# Transverse speed of sound and density of states near the Fermi level of crystals of space group P4mm

We used the unnamed code with PBEsol to calculate the transverse speed of sound and density of states near the Fermi level of 6 crystals of space group P4mm, and the table summarizes what came out.

```
crystal    transverse speed of sound (km/s)  DOS within 0.2 eV of the Fermi level (states/eV per atom)
TiTaW2                                2.208                                                       1.13
TiTaMo2                               2.694                                                       1.01
CuPtIrRu                              2.958                                                       0.70
Nb2W2CN                               3.705                                                       0.35
Al3NiAgIr                             2.782                                                       0.26
WMoSi2Ge2                             4.231                                                       0.15
```

There is a general tendency for the density of states near the Fermi level to be lower where the transverse speed of sound is higher. CuPtIrRu and Al3NiAgIr run against this tendency. Although the transverse speed of sound of CuPtIrRu is higher, 2.958 km/s as against 2.782 km/s, its density of states near the Fermi level (0.70 states/eV per atom) is higher than that of Al3NiAgIr (0.26 states/eV per atom). WMoSi2Ge2 stands out with the highest transverse speed of sound, 4.231 km/s, whereas the lowest value, 2.208 km/s, is found for TiTaW2.